Computed density of states near the Fermi level and Fermi velocity for crystals that contain platinum

The table lists the density of states near the Fermi level and Fermi velocity of 8 crystals that contain platinum, calculated with PBE in Elk. Before these calculations, the crystal structures were relaxed with PBE+D3(BJ).

```json
[
  {"crystal": "PtPb2", "structure": "I4/mmm", "DOS within 0.2 eV of the Fermi level (states/eV per atom)": 0.605, "mean Fermi velocity (×10⁵ m/s)": 7.50},
  {"crystal": "PtSn2", "structure": "I4/mmm", "DOS within 0.2 eV of the Fermi level (states/eV per atom)": 0.531, "mean Fermi velocity (×10⁵ m/s)": 8.48},
  {"crystal": "PtAs2", "structure": "I4/mmm", "DOS within 0.2 eV of the Fermi level (states/eV per atom)": 0.452, "mean Fermi velocity (×10⁵ m/s)": 6.89},
  {"crystal": "PtBi2", "structure": "I4/mmm", "DOS within 0.2 eV of the Fermi level (states/eV per atom)": 0.436, "mean Fermi velocity (×10⁵ m/s)": 7.82},
  {"crystal": "PtSb2", "structure": "I4/mmm", "DOS within 0.2 eV of the Fermi level (states/eV per atom)": 0.434, "mean Fermi velocity (×10⁵ m/s)": 7.48},
  {"crystal": "PtTe2", "structure": "CdI2 type", "DOS within 0.2 eV of the Fermi level (states/eV per atom)": 0.421, "mean Fermi velocity (×10⁵ m/s)": 5.96},
  {"crystal": "PtTeSe", "structure": "P3m1", "DOS within 0.2 eV of the Fermi level (states/eV per atom)": 0.335, "mean Fermi velocity (×10⁵ m/s)": 5.21},
  {"crystal": "PtSe2", "structure": "CdI2 type", "DOS within 0.2 eV of the Fermi level (states/eV per atom)": 0.239, "mean Fermi velocity (×10⁵ m/s)": 4.74}
]
```

Where the Fermi velocity was higher, the density of states near the Fermi level was usually higher too. One exception was PtSn2: its Fermi velocity was higher than that of PtPb2 (8.48 ×10⁵ m/s against 7.50 ×10⁵ m/s), yet its density of states near the Fermi level was lower (0.531 states/eV per atom against 0.605 states/eV per atom). For PtAs2 0.452 states/eV per atom, PtSb2 0.434 states/eV per atom, PtBi2 0.436 states/eV per atom, the density of states near the Fermi level did not follow the step down the group in a consistent way. Of all entries, the density of states near the Fermi level was highest for PtPb2 (0.605 states/eV per atom) and lowest for PtSe2 (0.239 states/eV per atom).